**Crystals of space group C2/m that contain germanium and their volume per atom and formation energy**

We calculated the volume per atom and formation energy of 13 crystals of space group C2/m that contain germanium with PBEsol. The runs were done in GPAW. The table shows the results. The column for mean atomic mass follows directly from each formula.

| crystal | volume per atom (Å³) | mean atomic mass (u) | formation energy (eV/atom) |
|---|---|---|---|
| GePb2C3 | 17.00 | 87 | 1.00 |
| Ge4Sn | 25.11 | 82 | 0.03 |
| SiGe | 21.44 | 50 | 0.02 |
| Ge3Sb2Te3Se3 | 26.26 | 98 | −0.12 |
| Ge6Te3Se2S | 23.00 | 84 | −0.17 |
| Ge4TeSe2S | 21.82 | 76 | −0.20 |
| WSiGe | 14.17 | 95 | −0.23 |
| NbWGe4 | 15.40 | 95 | −0.23 |
| Ge5Se3S2 | 20.44 | 66 | −0.26 |
| Ge3SnS4 | 20.14 | 58 | −0.33 |
| NbWSi2Ge2 | 14.65 | 80 | −0.36 |
| ZnGe2O3 | 13.60 | 43 | −1.20 |
| HfGe3O8 | 10.24 | 44 | −2.14 |

The formation energy and the volume per atom tend to rise together. A higher formation energy mostly goes with a larger volume per atom. GePb2C3 is an exception. Its formation energy is higher than that of Ge6Te3Se2S (1.00 eV/atom against −0.17 eV/atom). But its volume per atom is smaller: 17.00 Å³ against 23.00 Å³. WSiGe and Ge3SnS4 are another exception. WSiGe has the higher formation energy (−0.23 eV/atom against −0.33 eV/atom), but its volume per atom is smaller: 14.17 Å³ against 20.14 Å³. Mean volume per atom of the 3 crystals that contain tellurium: 23.69 Å³. Mean volume per atom of the others: 17.22 Å³.